# Results for sheets that contain oxygen: ionisation energy, minimum direct gap, energy above the bulk and electron affinity

The table below holds the ionisation energy, minimum direct gap, energy above the bulk and electron affinity of 10 sheets that contain oxygen, obtained from rVV10 calculations performed in VASP 6.6.1.

| crystal | form | ionisation energy (eV) | minimum direct gap (eV) | energy above the bulk (J/m²) | electron affinity (eV) |
|---|---|---|---|---|---|
| NbBr2O | single layer | 5.8 | 1.0 | 0.3 | 4.985 |
| ZnWO4 | single layer | 7.7 | 3.5 | 0.4 | 4.316 |
| AuHO2 | 2 layers | 6.7 | 1.6 | 0.5 | 5.406 |
| HfW2O8 | 2 layers | 9.0 | 3.7 | 0.6 | 5.367 |
| PbSeO3 | 2 layers | 6.0 | 3.1 | 1.0 | 2.996 |
| PbO | 2 layers | 4.5 | 2.1 | 0.4 | 2.567 |
| Al2Si4O11 | single layer | 7.1 | 4.1 | 0.3 | 2.956 |
| CaCl2O4 | 2 layers | 4.9 | 2.4 | 0.4 | 2.461 |
| PdPtTe4O10 | 2 layers | 4.6 | 0.5 | 0.9 | 4.101 |
| SnO | 3 layers | 5.1 | 2.3 | 0.4 | 3.335 |

Among these crystals, the minimum direct gap of Al2Si4O11 is largest, at 4.1 eV. That of PdPtTe4O10 is smallest, at 0.5 eV. A higher ionisation energy mostly goes with a larger minimum direct gap. The trend does not hold for AuHO2 and CaCl2O4. Although the ionisation energy of AuHO2 is higher (6.7 eV versus 4.9 eV), its minimum direct gap, 1.6 eV, is smaller than that of CaCl2O4, 2.4 eV.